Minimum direct gap, electron affinity, surface energy and ionisation energy for a set of films that contain gallium

This table contains calculated values of minimum direct gap, electron affinity, surface energy and ionisation energy for 12 films that contain gallium. All calculations were done in the unnamed plane-wave code using PBEsol.

| crystal | crystal structure | film | minimum direct gap (eV) | electron affinity (eV) | surface energy (J/m²) | ionisation energy (eV) |
|---|---|---|---|---|---|---|
| GaInF6(11-20) | R-3 | 12.9 Å | 3.15 | 6.6 | 0.70 | 9.735 |
| AlGa4P5(11-20) | R3m | 3.9 Å | 2.02 | 3.8 | 0.73 | 5.681 |
| Al2GaP3(11-20) | P3m1 | 9.7 Å | 1.09 | 4.7 | 0.96 | 5.596 |
| ZnGaAgSe3(010) | Cm | 4.0 Å | 1.83 | 3.7 | 0.29 | 5.504 |
| AlGaInP3(11-20) | P3m1 | 9.9 Å | 1.25 | 4.4 | 0.79 | 5.404 |
| AlGa4InAs2P4(010) | Cm | 11.9 Å | 1.34 | 4.4 | 0.83 | 5.218 |
| Ga2InAsP2(010) | Imm2 | 12.0 Å | 0.99 | 4.5 | 0.84 | 5.028 |
| AlGaIn3As5(010) | Cm | 8.4 Å | 1.00 | 4.0 | 0.60 | 5.026 |
| GaIn2Sb2As(100) | Imm2 | 8.8 Å | 0.83 | 3.9 | 0.44 | 4.615 |
| ScGaCu2O4(11-20) | P-3m1 | 6.2 Å | 1.08 | 3.5 | 0.96 | 4.554 |
| Ga4CdBi4S(010) | R3m | 6.6 Å | 0.42 | 4.2 | 0.38 | 4.373 |
| Y2GaInN4(11-20) | R-3m | 8.4 Å | 0.80 | 3.0 | 1.85 | 3.842 |

The ionisation energy and the minimum direct gap tend to increase together: crystals with a higher ionisation energy mostly have a larger minimum direct gap. One exception is Al2GaP3(11-20). Its ionisation energy is higher than that of AlGa4InAs2P4(010) (5.596 eV against 5.218 eV), but its minimum direct gap, 1.09 eV, is smaller than that of AlGa4InAs2P4(010), 1.34 eV. Ga2InAsP2(010) and ScGaCu2O4(11-20) also deviate from the trend: Ga2InAsP2(010) has the higher ionisation energy (5.028 eV against 4.554 eV), but its minimum direct gap is smaller (0.99 eV against 1.08 eV).